# Calculated defect formation energy and density of states near the Fermi level for point defects in crystals that contain lithium

The table lists the defect formation energy and density of states near the Fermi level of 10 point defects in crystals that contain lithium, calculated with PBEsol in VASP 6.6.1.

```
crystal    crystal structure                                                defect  defect formation energy (eV)  DOS within 0.4 eV of the Fermi level (states/eV per atom)
Li3GaIn                  R3m                   In-on-Ga antisite, cell of 35 atoms                        -0.003                                                      0.193
Li2Mg3Au               P-3m1    Li-on-Mg antisite (14-fold site), cell of 36 atoms                         0.192                                                      0.357
Li                       bcc                          Li vacancy, cell of 53 atoms                         0.575                                                      0.487
LiGaTe2                  R3m  Te vacancy (next to 1 Ga and 3 Li), cell of 27 atoms                         0.642                                                      0.059
Sr4LiMg                 I422                   Sr-on-Mg antisite, cell of 24 atoms                         0.685                                                      1.189
Li2Si                   R-3m           Li vacancy (11-fold site), cell of 23 atoms                         0.885                                                      0.180
LiInO                 P4/mmm                          In vacancy, cell of 23 atoms                         1.176                                                      0.209
LiCoAs                P4/nmm                   Li-on-As antisite, cell of 24 atoms                         2.218                                                      0.509
LiNb2O4                 Pnnm                          Nb vacancy, cell of 27 atoms                         4.046                                                      0.343
Li3Ti8O16              P-4m2             O vacancy (site 4 of 4), cell of 26 atoms                         6.124                                                      0.370
```

No clear connection between density of states near the Fermi level and defect formation energy appears among the crystals listed. Looking at the density of states near the Fermi level column, the highest value belongs to the Sr-on-Mg antisite in Sr4LiMg (1.189 states/eV per atom) and the lowest to the Te vacancy in LiGaTe2 (0.059 states/eV per atom).

For the defect energies, atoms are taken from or given to the pure elements, and the defects carry no charge.